For this report I calculated the mean nearest-neighbour distance and surface energy of 15 films with (11-20) faces, using MACE-MPA-0 in MACE 0.3.16, and the results are gathered in the table below.

| crystal | crystal structure | film | mean nearest-neighbour distance (Å) | surface energy (J/m²) |
|---|---|---|---|---|
| Ga4SbAsP2(11-20) | R3m | 8.0 Å | 2.42 | 0.504 |
| HfAs(11-20) | P6_3/mmc | 9.4 Å | 2.62 | 1.352 |
| La3LuO6(11-20) | P3m1 | 3.9 Å | 2.21 | 0.926 |
| ScAlO3(11-20) | R3c | 7.6 Å | 1.89 | 1.408 |
| NbSi2C3(11-20) | P3m1 | 4.7 Å | 1.88 | 2.007 |
| CaCu2S2(11-20) | P-3m1 | 11.5 Å | 2.42 | 0.531 |
| CoAg(11-20) | WC type | 4.1 Å | 2.47 | 1.119 |
| Mg3HgSe2S2(11-20) | P3m1 | 8.3 Å | 2.48 | 0.361 |
| HfMoN2(11-20) | P-6m2 | 6.0 Å | 2.10 | 1.224 |
| InBP2(11-20) | R3m | 3.6 Å | 2.05 | 0.171 |
| Al6Ni(11-20) | R-3m | 5.6 Å | 2.59 | 1.053 |
| Li2SnN2(11-20) | P-3m1 | 9.8 Å | 2.09 | 1.211 |
| Mg2SeS(11-20) | R3m | 10.3 Å | 2.47 | 0.487 |
| ScGaCu2O4(11-20) | P-3m1 | 6.2 Å | 1.88 | 0.833 |
| Ga2InB2Sb5(11-20) | R3m | 4.1 Å | 2.40 | 0.292 |

The surface energy and the mean nearest-neighbour distance do not appear to be related in any obvious way here.